### Crystals of space group P2/m that contain tungsten, calculated lattice parameter c and density of states near the Fermi level

The table lists 9 crystals of space group P2/m that contain tungsten with their lattice parameter c and density of states near the Fermi level, calculated with PBE in VASP. The mean atomic mass requires no calculation beyond the formula.

| crystal | c (Å) | DOS within 0.2 eV of the Fermi level (states/eV per atom) | mean atomic mass (u) |
|---|---|---|---|
| NbW3 | 5.32 | 0.4 | 161.11 |
| CrCuWS4 | 7.22 | 0.3 | 61.09 |
| CrAgWS4 | 7.65 | 0.3 | 67.42 |
| NbWMo2 | 5.32 | 0.5 | 117.16 |
| NaW2S4 | 7.49 | 0.6 | 74.13 |
| MnWB8 | 5.59 | 0.1 | 32.53 |
| Ta5W3 | 5.66 | 0.8 | 182.03 |
| Al3WN4 | 5.14 | 0.3 | 40.10 |
| ZrW2Mo | 5.35 | 0.8 | 138.71 |

A tendency is seen for the density of states near the Fermi level to be higher in crystals whose mean atomic mass is higher. An exception is NbW3: its mean atomic mass is higher than that of NaW2S4 (161.11 u against 74.13 u), yet its density of states near the Fermi level is lower (0.4 states/eV per atom against 0.6 states/eV per atom).